The following table gathers calculated band gaps for 8 crystals of space group R-3m. The calculations were performed in VASP at the G0W0@r2SCAN level. All structures had been relaxed beforehand at the r2SCAN level. The mean atomic mass is not a result of the calculations but follows directly from the chemical formula.

| crystal | mean atomic mass (u) | band gap (eV) |
|---|---|---|
| MgCN2 | 16.1 | 6.5 |
| KN3 | 20.3 | 7.2 |
| ZnCN2 | 26.4 | 3.9 |
| Mg2AlGa3O8 | 29.5 | 6.1 |
| Sc2AlIn2N5 | 41.7 | 2.5 |
| BaCN2 | 44.3 | 4.7 |
| Sc2GaIn2N5 | 45.9 | 2.6 |
| YSc2In2N5 | 47.8 | 1.5 |

A larger band gap tends to go with a lower mean atomic mass in this table. Compare KN3 with MgCN2. With 7.2 eV against 6.5 eV, KN3 has a larger band gap, yet its mean atomic mass of 20.3 u is higher than the 16.1 u of MgCN2. Averaged over the 3 crystals that contain indium, the band gap is 2.2 eV, compared with 5.7 eV for the others. Of the crystals in the table, KN3 has the largest band gap, at 7.2 eV, and YSc2In2N5 the smallest, at 1.5 eV.